Calculated density, lattice parameter a and net spin moment per atom for crystals of space group F-43m

Here are 6 crystals of space group F-43m. The columns show density, lattice parameter a and net spin moment per atom. These are calculated values. The method is LAK, and the program is VASP. The mean atomic mass is known from the formula alone. The calculations do not produce it.

| crystal | mean atomic mass (u) | density (g/cm³) | a (Å) | net moment per atom (μB) |
|---|---|---|---|---|
| Fe2PtSn | 106 | 11.28 | 6.303 | 1.477 |
| Fe2IrSn | 106 | 11.54 | 6.242 | 1.542 |
| Fe2RuSn | 83 | 9.08 | 6.235 | 1.601 |
| Fe2NiSn | 72 | 8.45 | 6.103 | 1.496 |
| NdTaZnPbO6 | 69 | 8.79 | 8.062 | 0.315 |
| RbKCrF6 | 32 | 3.47 | 8.225 | 0.222 |

Fe2RuSn has the largest net spin moment per atom in the table, at 1.601 μB. RbKCrF6 has the smallest, at 0.222 μB. A larger net spin moment per atom mostly goes with a smaller lattice parameter a. The link is not strict. An exception is Fe2IrSn compared with Fe2NiSn. Its net spin moment per atom is larger: 1.542 μB versus 1.496 μB. Its lattice parameter a is larger: 6.242 Å versus 6.103 Å.